Below are 14 crystals that contain germanium. For each one, the table shows the longitudinal speed of sound, bulk modulus and formation energy that come out of our PBEsol calculations in GPAW 26.7.0.

| crystal | structure | longitudinal speed of sound (km/s) | bulk modulus (GPa) | formation energy (eV/atom) |
|---|---|---|---|---|
| Mg2GeO4 | P-3m1 | 7.08 | 114.57 | -2.33 |
| SiGeAs2O | Cc | 3.82 | 29.88 | -0.52 |
| MgGeN2 | P3m1 | 7.38 | 140.25 | -0.45 |
| MoSiGe | C2/m | 7.37 | 198.70 | -0.41 |
| NbWSi2Ge2 | Cmmm | 6.64 | 191.79 | -0.35 |
| Ge4Se3S | P4/mmm | 4.95 | 68.57 | -0.26 |
| Mg4GeSn | P4/mmm | 5.20 | 48.10 | -0.23 |
| MgCdGe2As4 | I-4 | 4.42 | 59.58 | -0.14 |
| Fe3Ge2 | P-6m2 | 5.82 | 165.94 | -0.13 |
| GeTe | rock salt | 4.30 | 57.49 | -0.10 |
| TaGe | rock salt | 4.60 | 165.76 | 0.07 |
| Si9GeSn2 | P31m | 6.38 | 79.65 | 0.10 |
| SiGe2Pb | P-4m2 | 3.99 | 56.95 | 0.21 |
| TaSi3Ge4 | P-43m | 4.60 | 77.79 | 0.43 |

If we compare any two crystals, the one with the higher longitudinal speed of sound most often has the higher bulk modulus as well. Take Mg2GeO4 and Fe3Ge2. The longitudinal speed of sound of Mg2GeO4 is higher, 7.08 km/s against 5.82 km/s, but its bulk modulus, 114.57 GPa, is lower than that of Fe3Ge2, 165.94 GPa. Another pair that doesn't fit is MgGeN2 and NbWSi2Ge2. If you put their numbers side by side, the longitudinal speed of sound is 7.38 km/s for MgGeN2 and 6.64 km/s for NbWSi2Ge2, so MgGeN2 has the higher longitudinal speed of sound. The bulk modulus, though, is 140.25 GPa for MgGeN2 and 191.79 GPa for NbWSi2Ge2, which makes it lower for MgGeN2. MoSiGe has the highest bulk modulus in the table, 198.70 GPa, and SiGeAs2O has the lowest, 29.88 GPa.